This table brings together the mean nearest-neighbour distance and surface energy of 8 films with (010) faces that contain tungsten. The numbers come from calculations with PBE in Quantum ESPRESSO.

| crystal | crystal structure | film | mean nearest-neighbour distance (Å) | surface energy (J/m²) |
|---|---|---|---|---|
| W4Mo(010) | Fmmm | 9.0 Å | 2.6894 | 3.152 |
| W3Mo2(010) | Fmmm | 9.0 Å | 2.6824 | 3.107 |
| NbW2(010) | Fmmm | 6.8 Å | 2.7418 | 3.027 |
| TiW(010) | Cmmm | 6.8 Å | 2.6995 | 2.466 |
| WMoSi2Ge2(010) | Cmmm | 16.2 Å | 2.6024 | 1.655 |
| W3SiGe5(010) | Fmm2 | 21.2 Å | 2.6217 | 1.594 |
| Ca2WN2(010) | C2/m | 10.3 Å | 2.1206 | 0.768 |
| VWO4(010) | Cmmm | 13.7 Å | 1.9488 | 0.699 |

W4Mo(010) stands out with the highest surface energy in the table (3.152 J/m²), and VWO4(010) has the lowest surface energy (0.699 J/m²). There is a general tendency for a larger mean nearest-neighbour distance to come with a higher surface energy, with some exceptions. Not every crystal fits, though. W4Mo(010) has a surface energy of 3.152 J/m² against 3.027 J/m² for NbW2(010), but its mean nearest-neighbour distance, at 2.6894 Å, is smaller than the 2.7418 Å of NbW2(010). Splitting the table helps here: crystals that contain molybdenum (3 of them) average 2.638 J/m² in surface energy, the remaining ones 1.711 J/m².